Results for indium vacancies: outward shift of the neighbours, maximum gap near the Fermi level and defect formation energy

The following table gives calculated values for 11 indium vacancies: the outward shift of the neighbours, maximum gap near the Fermi level and defect formation energy, obtained with PBEsol in the unnamed code.

```
crystal     crystal structure                                      defect  mean outward shift of neighbours (Å)  max. gap near the Fermi level (eV)  defect formation energy (eV)
InTe                        –         In vacancy, sheet, cell of 35 atoms                                -0.772                                0.92                         1.425
InAlSb2                   R3m                In vacancy, cell of 27 atoms                                -0.476                                0.28                         2.089
Ga3In4AsP6                 Cm  In vacancy (site 2 of 4), cell of 27 atoms                                -0.261                                0.66                         4.023
In2CuAgS4               P-4m2                In vacancy, cell of 31 atoms                                -0.210                                0.23                         3.341
InSbSe3                     –         In vacancy, sheet, cell of 34 atoms                                -0.189                                0.72                         3.619
Al2GaInN4               P-42m                In vacancy, cell of 31 atoms                                 0.041                                1.19                         6.008
Sc2Al2InN5                R3m                In vacancy, cell of 39 atoms                                 0.079                                0.88                         4.195
Sc3InN4                  R-3m                In vacancy, cell of 31 atoms                                 0.098                                0.89                         4.905
Sc2AlInO6                  R3                In vacancy, cell of 39 atoms                                 0.154                                3.65                         7.812
GaInO3                     Cm  In vacancy (6-fold site), cell of 29 atoms                                 0.210                                0.62                         8.732
ScInCS                   P3m1                In vacancy, cell of 35 atoms                                 1.069                                0.60                         3.975
```

On the whole, the defect formation energy and the outward shift of the neighbours rise together: where the defect formation energy is higher, the outward shift of the neighbours is mostly larger too. Compare the In vacancy in Al2GaInN4 with the In vacancy in ScInCS: the defect formation energy is higher for the In vacancy in Al2GaInN4 (6.008 eV) than for the In vacancy in ScInCS (3.975 eV), while the outward shift of the neighbours of the In vacancy in Al2GaInN4 (0.041 Å) is smaller than that of the In vacancy in ScInCS (1.069 Å). This is an exception to the tendency. The In vacancy in Ga3In4AsP6 and the In vacancy in ScInCS almost share a defect formation energy (4.023 eV, 3.975 eV), while their outward shift of the neighbours values, -0.261 Å and 1.069 Å, lie clearly apart. A mean defect formation energy of 6.254 eV is found for the 3 crystals that contain gallium, against 3.920 eV for the remaining ones.

Each defect is neutral, and its energy is counted for atoms exchanged with the pure elements.